# Calculated minimum direct gap, density and Young's modulus for crystals of three elements

Below you'll find 17 crystals of three elements with their minimum direct gap, density and Young's modulus. These are calculated values. The method was PBEsol, run in the unnamed code.

```
crystal,structure,minimum direct gap (eV),density (g/cm³),Young's modulus (GPa)
Hg2TeSe,P2,0.524,9.140,37.4
MoSiSn,P3_212,0.357,8.286,245.8
GeSnO4,Cmmm,0.956,6.557,271.0
ZnSnO3,C2/m,0.860,6.309,126.2
GaFeO3,R32,0.814,5.801,205.5
Ag2SiSe3,Cmc2_1,0.671,5.564,40.5
ScNbO4,P2/c,3.587,4.854,174.2
GaInS3,R3c,0.531,4.696,66.6
Cs4Br3Cl,Im-3m,4.568,4.509,24.4
SrNiF6,R-3m,1.411,4.471,63.7
Ga5AsP4,Imm2,1.438,4.415,126.7
Ge3CO8,C2,3.414,4.034,75.3
MgSiAs2,I-42d,1.064,3.603,70.8
Al3As2P,Cmc2_1,1.911,3.293,102.3
Al2AsP,R3m,2.129,3.070,108.2
Al2CS,R3m,1.683,2.654,148.6
TiSiO4,F-43m,4.367,1.886,72.5
```

Density and minimum direct gap mostly move in opposite directions. Where the density is higher, the minimum direct gap is usually smaller. ScNbO4 is one case that doesn't fit. Its density of 4.854 g/cm³ is higher than the 3.603 g/cm³ of MgSiAs2. Its minimum direct gap of 3.587 eV is larger than the 1.064 eV of MgSiAs2.